The following table gives the substitution energy and change in volume per atom for 11 point defects in crystals that contain gallium. Every entry is the result of a PET-OMat-S calculation performed with UPET.

```
crystal      crystal structure                      defect  substitution energy (eV)  change in volume (%)
GaInN2                      Cm   P-doped, cell of 36 atoms                      1.25                 3.363
GaAlAs2                     Cm  Sn-doped, cell of 24 atoms                      1.23                 2.498
ScGaCu2O4                P-3m1  Hg-doped, cell of 32 atoms                      9.21                 2.430
Ga3Te4                   Fd-3m  Sn-doped, cell of 28 atoms                      0.09                 1.931
Al4GaP5                    I-4  Si-doped, cell of 30 atoms                      2.39                 1.233
GaAs                  wurtzite  Sb-doped, cell of 48 atoms                      0.56                 1.042
Al2GaSb2As                Imm2  Ge-doped, cell of 30 atoms                      0.84                 0.350
Al2Ga2InAs5                R3m   S-doped, cell of 30 atoms                     -0.06                 0.093
GaInSb2                    R3m  Cd-doped, cell of 28 atoms                      0.35                -0.423
Cr3Ga                    Pm-3n  Si-doped, cell of 32 atoms                     -1.54                -0.647
Ga4In2As3P3               P3m1  Mg-doped, cell of 36 atoms                     -0.36                -0.928
```

Of the crystals in the table, Hg-doped ScGaCu2O4 has the highest substitution energy, 9.21 eV, and Si-doped Cr3Ga the lowest, -1.54 eV. I find that substitution energy and change in volume per atom tend to rise together: where the substitution energy is higher, the change in volume per atom is usually larger as well. A counterexample: Ge-doped Al2GaSb2As (substitution energy 0.84 eV, change in volume per atom 0.350 %) and Sn-doped Ga3Te4 (substitution energy 0.09 eV, change in volume per atom 1.931 %). The substitution energy of Ge-doped Al2GaSb2As is higher, yet its change in volume per atom is smaller.

I treat all defects as neutral, and I give their energies for atoms exchanged with the pure elements.